### Results for crystals of space group I4/mmm that contain bismuth: mean nearest-neighbour distance, heat capacity at 300 K and bulk modulus

The table lists the mean nearest-neighbour distance, heat capacity at 300 K and bulk modulus of 6 crystals of space group I4/mmm that contain bismuth, which we calculate with PBEsol in VASP 6.6.1.

```
crystal     mean nearest-neighbour distance (Å)  isobaric heat capacity at 300 K (J/(K·mol of atoms))  bulk modulus (GPa)
Sr2Bi                                    3.4019                                                  25.3                  27
La2Bi                                    3.3234                                                  25.8                  53
Ca2Bi                                    3.2303                                                  24.7                  34
Sr5CaBi2N2                               2.7468                                                  23.9                  49
Bi2TeO2                                  2.5494                                                  23.6                  81
Bi2SeO2                                  2.5043                                                  23.1                  88
```

The mean nearest-neighbour distance and the heat capacity at 300 K tend to move together: where the mean nearest-neighbour distance is larger, the heat capacity at 300 K is usually higher too. A comparison of Sr2Bi and La2Bi runs against this tendency. Sr2Bi has the larger mean nearest-neighbour distance of the two (3.4019 Å against 3.3234 Å), while its heat capacity at 300 K (25.3 J/(K·mol of atoms)) is lower than that of La2Bi (25.8 J/(K·mol of atoms)). The heat capacity at 300 K spans from 23.1 J/(K·mol of atoms) for Bi2SeO2 to 25.8 J/(K·mol of atoms) for La2Bi.